Listed below are 7 point defects in crystals that contain tellurium with their maximum atomic spin moment and maximum gap near the Fermi level, calculated in SIESTA at the WC level. The structures used here come from a prior relaxation with PBEsol.

| crystal | crystal structure | defect | max. spin moment of an atom (μB) | max. gap near the Fermi level (eV) |
|---|---|---|---|---|
| MnBi2Te4 | – | Bi-on-Te antisite (next to 3 Mn), sheet, cell of 28 atoms | 4.472 | 0.45 |
| K9Te3H2F | P-3m1 | Sb-doped, cell of 30 atoms | 0.695 | 2.40 |
| MgZn2Te3 | Imm2 | Bi-doped, cell of 30 atoms | 0.555 | 0.89 |
| MgTe | wurtzite | Sb-doped, cell of 36 atoms | 0.472 | 2.14 |
| GaTe | – | Ga-on-Te antisite, sheet, cell of 36 atoms | 0.223 | 0.87 |
| Cd4TeSeS2 | R3m | Cd vacancy (next to 1 S and 3 Se), cell of 31 atoms | 0.046 | 0.61 |
| Mg2ZnCdTe4 | P3m1 | Zn vacancy, cell of 31 atoms | 0.000 | 1.49 |

Of all entries, Sb-doped K9Te3H2F has the largest maximum gap near the Fermi level (2.40 eV) and the Bi-on-Te antisite in MnBi2Te4 the smallest maximum gap near the Fermi level (0.45 eV). No consistent trend connects the maximum atomic spin moment with the maximum gap near the Fermi level here.